Overview of mean nearest-neighbour distance and electron affinity for single layers

The table below lists the mean nearest-neighbour distance and electron affinity of 16 single layers, all calculated with PBEsol in VASP.

| crystal | mean nearest-neighbour distance (Å) | electron affinity (eV) |
|---|---|---|
| Hf3SeS5 | 2.5343 | 5.138 |
| TaReSe2S2 | 2.4323 | 4.195 |
| BiSbTe2S | 2.9494 | 4.429 |
| WMo2Te6 | 2.7069 | 3.706 |
| ZnTe | 2.6853 | 4.210 |
| BeAl2S4 | 2.2344 | 3.436 |
| CdMoSeO6 | 1.8104 | 5.118 |
| GaIn5Te2Se4 | 2.6370 | 4.309 |
| ZrHf2S6 | 2.5293 | 5.248 |
| Bi4Se3S3 | 2.6677 | 3.835 |
| Mg2GeBr6 | 2.6817 | 3.332 |
| Mg2BrCl3 | 2.4758 | 3.047 |
| HfSn3Se2S6 | 2.5771 | 5.847 |
| ZnI2 | 2.8163 | 4.052 |
| AlBP2 | 1.9628 | 3.668 |
| Zr2TiSnS8 | 2.4864 | 5.682 |

There is no clear pattern linking the mean nearest-neighbour distance to the electron affinity in this table. Of all crystals in the table, HfSn3Se2S6 has the largest electron affinity (5.847 eV) and Mg2BrCl3 the smallest electron affinity (3.047 eV). WMo2Te6 and AlBP2 have nearly the same electron affinity (3.706 eV and 3.668 eV), but clearly different mean nearest-neighbour distances (2.7069 Å and 1.9628 Å).